We calculated the lattice parameter c, lattice parameter b and bulk modulus of 6 crystals of space group Cmme that contain silicon. The method was PET-OMAD-S, and the program was UPET 0.3.1.

| crystal | c (Å) | b (Å) | bulk modulus (GPa) |
|---|---|---|---|
| ZrMoSi4 | 9.39 | 8.10 | 152.86 |
| HfMoSi4 | 9.31 | 8.10 | 159.73 |
| NbMoSi4 | 9.14 | 7.96 | 177.96 |
| NbWSi4 | 9.15 | 7.96 | 185.03 |
| TiWSi4 | 9.10 | 7.91 | 169.71 |
| WMoSi4 | 9.04 | 7.82 | 208.54 |

The bulk modulus generally decreases with increasing lattice parameter b. This holds for most, though not necessarily all, of the crystals. An example against the trend is NbWSi4. Its lattice parameter b of 7.96 Å exceeds the 7.91 Å of TiWSi4. Its bulk modulus of 185.03 GPa is nonetheless higher than that of TiWSi4, which is 169.71 GPa. The mean bulk modulus is 187.76 GPa for the 3 crystals that contain tungsten. It is 163.52 GPa for all other crystals listed. Of all crystals listed, WMoSi4 has the highest bulk modulus (208.54 GPa). ZrMoSi4 has the lowest bulk modulus (152.86 GPa).